# Table of maximum atomic spin moments for crystals that contain chromium

For 8 crystals that contain chromium, we calculated the maximum atomic spin moments with r2SCAN, using VASP, and gathered the results in the table. Before these calculations, the structures had been relaxed with PBE+U. Mean atomic masses need no calculations of this kind, since the formula fixes them.

| crystal | structure | max. spin moment of an atom (μB) | mean atomic mass (u) |
|---|---|---|---|
| MgCr4O7 | C2/c | 3.0 | 29 |
| RbCrS2O6 | P6_3mc | 2.9 | 30 |
| LiCrSnO4 | Imma | 2.9 | 35 |
| Cr4Cu3O8 | P-1 | 3.5 | 35 |
| CrCoAg2O4 | C2/m | 2.9 | 49 |
| Rb3CrO3 | P2_13 | 2.7 | 51 |
| Cs3CrGe2O7 | C2/c | 2.8 | 54 |
| Cr2Pb3O6 | R-3c | 2.8 | 75 |

Look down the table and a trend appears: crystals whose maximum atomic spin moment is larger usually have a mean atomic mass that is lower. Not every crystal fits. Cr4Cu3O8 has a maximum atomic spin moment of 3.5 μB and RbCrS2O6 one of 2.9 μB, so the maximum atomic spin moment of Cr4Cu3O8 is larger. Yet the mean atomic mass of Cr4Cu3O8 is higher: 35 u against 30 u. No crystal in the table exceeds the maximum atomic spin moment of Cr4Cu3O8, at 3.5 μB, and none falls below that of Rb3CrO3, at 2.7 μB. Not all of these crystals are necessarily real. Calculations of this kind do not show which ones can be made, and a few exist only on paper.